## Point defects in crystals that contain tellurium: distance to the site's neighbours and change in volume per atom

This table covers 14 point defects in crystals that contain tellurium. For each one it gives the distance to the site's neighbours and change in volume per atom. We calculated these with PBE, using the unnamed code.

| crystal | crystal structure | defect | mean distance to neighbours (Å) | change in volume (%) |
|---|---|---|---|---|
| CdHg3Te4 | P-43m | 12.5% As | 2.62 | −3.1 |
| Zn2TeSe | P-4m2 | S-doped, cell of 32 atoms | 2.40 | −2.4 |
| Cd5Te4Se | R3m | 25% Sb | 2.87 | −0.7 |
| K5Te3 | I4/m | As-doped, cell of 32 atoms | 3.79 | −0.3 |
| Bi2Te | P-3m1 | Sb-doped, cell of 36 atoms | 3.30 | −0.3 |
| GaCuTe2 | I-42d | Co-doped, +1.6% biaxial strain in the (001) plane, cell of 32 atoms | 2.54 | 0.0 |
| NaSc2AgTe4 | P4/mmm | Br-doped, cell of 32 atoms | 3.11 | 0.0 |
| CdSnTe3 | R3m | 25% Sb | 3.11 | 0.1 |
| Hg2TeS | P-4m2 | As-doped, −0.5% biaxial strain in the (001) plane, cell of 32 atoms | 2.61 | 0.3 |
| SnPbTeS | R3m | 14.3% Cl | 3.27 | 0.5 |
| CdTe | wurtzite | Br-doped, cell of 36 atoms | 3.00 | 0.9 |
| MnCdTe2 | Cmmm | I-doped, cell of 32 atoms | 3.14 | 1.1 |
| HgZnTe2 | P-4m2 | 25% Bi | 2.81 | 1.4 |
| LiGaTe2 | R3m | 14.3% Hg | 2.88 | 2.0 |

In this table, the distance to the site's neighbours and the change in volume per atom do not seem to be related.